The electron affinity, minimum direct gap and ionisation energy shown here for 8 films with (110) faces come from optB88-vdW calculations run in SIESTA 5.4.2.

```
crystal        crystal structure                     film  electron affinity (eV)  minimum direct gap (eV)  ionisation energy (eV)
LiCl(110)              rock salt                   14.3 Å                     1.5                    5.204                    6.66
ZrSnS4(110)                 Imma                    7.7 Å                     5.5                    0.702                    6.15
CdSnP2(110)                I-42d                    4.2 Å                     4.4                    1.327                    5.63
Cd3Te2Se(110)                  –  14 Å, Se at the surface                     4.4                    0.956                    5.38
Cd3Te2S(110)                   –   14 Å, S at the surface                     4.5                    0.822                    5.31
SiC(110)             zinc blende         15.4 Å, H-capped                     3.4                    1.871                    5.30
CdTe(110)                      –  14 Å, Te at the surface                     4.1                    1.128                    5.21
Si(110)                  diamond         11.5 Å, H-capped                     3.8                    1.115                    4.94
```

Electron affinity ranges from 1.5 eV for LiCl(110) to 5.5 eV for ZrSnS4(110). Minimum direct gap and electron affinity tend to move in opposite directions here: a larger electron affinity mostly comes with a smaller minimum direct gap. Against the tendency, CdSnP2(110) has a larger electron affinity than Si(110) (4.4 eV against 3.8 eV) and still a minimum direct gap that is larger, 1.327 eV against 1.115 eV.